Computed gap between filled and empty levels and maximum atomic spin moment of carbon-doped crystals

The following table gives the gap between filled and empty levels and maximum atomic spin moment of 8 carbon-doped crystals. The values are results of LDA calculations carried out in SIESTA. Structural relaxation preceded these calculations and was done with r2SCAN.

| crystal | crystal structure | defect | gap between filled and empty levels (eV) | max. spin moment of an atom (μB) |
|---|---|---|---|---|
| Cu2ZnSnS4 | I-4 | C-doped, cell of 32 atoms | 0.000 | 0.0 |
| Al3Ga2InN6 | Cm | C-doped, cell of 36 atoms | 0.064 | 0.5 |
| Mg3N2 | P6_3/mmc | C-doped, cell of 70 atoms | 0.000 | 0.5 |
| Al4GaInN6 | Cm | C-doped, cell of 48 atoms | 0.149 | 0.5 |
| SiGe5N8 | Pm | C-doped, cell of 28 atoms | 0.105 | 0.5 |
| Si3Ge3N8 | Pm | C-doped, cell of 28 atoms | 0.378 | 0.6 |
| LiGe2N3 | Cmc2_1 | C-doped, cell of 36 atoms | 0.359 | 0.6 |
| In2Si2O7 | C2/m | C-doped, cell of 44 atoms | 0.425 | 1.5 |

The maximum atomic spin moment and the gap between filled and empty levels broadly go together: crystals whose maximum atomic spin moment is larger mostly have a larger gap between filled and empty levels. A mean gap between filled and empty levels of 0.303 eV is found for the 3 crystals that contain silicon, and of 0.114 eV for the rest.